### Results for magnesium vacancies: outward shift of the neighbours, maximum shift of a host atom and defect formation energy

Below are calculated values of the outward shift of the neighbours, maximum shift of a host atom and defect formation energy for 16 magnesium vacancies. The method is PBEsol, and the program is VASP 6.6.1.

```
crystal     crystal structure                                                                  defect  mean outward shift of neighbours (Å)  max. shift of a host atom (Å)  defect formation energy (eV)
Li2MgSi                 P-43m              Mg vacancy (next to 8 Li, 2 Mg and 4 Si), cell of 31 atoms                                 -0.24                           1.01                         0.517
Mg2Zn3SeS4                R3m                              Mg vacancy (next to 4 S), cell of 29 atoms                                 -0.11                           0.15                         5.703
MgHgS2                    R3m                                            Mg vacancy, cell of 27 atoms                                 -0.09                           0.22                         5.446
MgRuSn4                I4/mcm                                            Mg vacancy, cell of 23 atoms                                 -0.07                           0.12                         0.790
MgAgSb                  I-4m2   Mg vacancy, +1.2% biaxial strain in the (001) plane, cell of 23 atoms                                 -0.07                           0.07                         1.005
MgCuSb           half-Heusler                                            Mg vacancy, cell of 23 atoms                                 -0.06                           0.06                         1.029
MgScB4                   Pmmm                                            Mg vacancy, cell of 23 atoms                                  0.01                           0.05                         2.954
Mg5ZnS6                  Cmmm                              Mg vacancy (site 2 of 3), cell of 23 atoms                                  0.04                           0.09                         5.295
MgZnSiO4                 Imma                                            Mg vacancy, cell of 27 atoms                                  0.09                           0.16                         8.165
Mg3ZnO4                 Pm-3m                                            Mg vacancy, cell of 31 atoms                                  0.11                           0.13                         7.569
Mg5ZnO6                  Cmmm                              Mg vacancy (site 1 of 3), cell of 23 atoms                                  0.12                           0.23                         7.847
MgZnO2                   P3m1  Mg vacancy, −4.5% biaxial strain in the (0001) plane, cell of 35 atoms                                  0.13                           0.18                         8.264
MgTiAl2O6               P-3m1                                            Mg vacancy, cell of 39 atoms                                  0.16                           0.16                         9.527
MgZn2O3                  P3m1                              Mg vacancy (site 1 of 2), cell of 35 atoms                                  0.23                           0.25                         8.483
Mg3Zn5O8                 P3m1                              Mg vacancy (site 2 of 3), cell of 47 atoms                                  0.29                           0.58                         8.525
MgZnCd2O4                Amm2                                            Mg vacancy, cell of 31 atoms                                  0.33                           0.38                         8.393
```

- The table shows a link between the two properties. A larger outward shift of the neighbours mostly comes with a higher defect formation energy.
- The tendency fails for the Mg vacancy in MgCuSb and the Mg vacancy in Mg2Zn3SeS4. Of the two, the Mg vacancy in MgCuSb has the larger outward shift of the neighbours, with -0.06 Å against -0.11 Å. But the defect formation energy of the Mg vacancy in MgCuSb is lower: 1.029 eV against 5.703 eV.
- At the top of the range in defect formation energy stands the Mg vacancy in MgTiAl2O6, with 9.527 eV. At the bottom stands the Mg vacancy in Li2MgSi, with 0.517 eV.
- The mean defect formation energy is 8.347 eV for the 8 crystals that contain oxygen. It is 2.842 eV for the remaining crystals.

The defect energies assume exchange of atoms with the pure elements. The defects are neutral.